Crystals that contain lead, with calculated band gap, mean nearest-neighbour distance and maximum zone-centre phonon frequency without LO shift

This entry recorded the band gap, mean nearest-neighbour distance and maximum zone-centre phonon frequency without LO shift of 10 crystals that contain lead. All values were calculated at the AM05 level with SIESTA. AM05 usually gives band gaps smaller than those measured, and this was expected to apply here as well.

| crystal | structure | band gap (eV) | mean nearest-neighbour distance (Å) | max. phonon at Γ, no LO shift (cm⁻¹) |
|---|---|---|---|---|
| PbBr2 | rutile | 2.561 | 3.04 | 145.12 |
| HfPbO3 | cubic perovskite | 2.389 | 2.23 | 571.33 |
| CsPbIF2 | P4/mmm | 1.979 | 2.86 | 110.50 |
| MgHfTiPbO6 | F-43m | 1.862 | 2.12 | 871.99 |
| ZrTiPb2O6 | P4/mmm | 1.670 | 2.15 | 734.60 |
| AgPbI3 | Cmcm | 1.461 | 3.09 | 122.05 |
| Pb2TeSe | R3m | 0.705 | 2.97 | 148.39 |
| Cu2PbS2 | I4/mmm | 0.156 | 2.53 | 297.31 |
| Cd2AgAuPb2 | F222 | 0.000 | 2.93 | 180.62 |
| Cd2AuPtPb2 | F222 | 0.000 | 2.88 | 171.59 |

The crystals with the larger mean nearest-neighbour distance generally had the lower maximum zone-centre phonon frequency without LO shift. Compared with CsPbIF2, Pb2TeSe had a larger mean nearest-neighbour distance, 2.97 Å against 2.86 Å, but a higher maximum zone-centre phonon frequency without LO shift, 148.39 cm⁻¹ against 110.50 cm⁻¹, contrary to the tendency. The maximum zone-centre phonon frequency without LO shift ranged from 110.50 cm⁻¹ for CsPbIF2 to 871.99 cm⁻¹ for MgHfTiPbO6.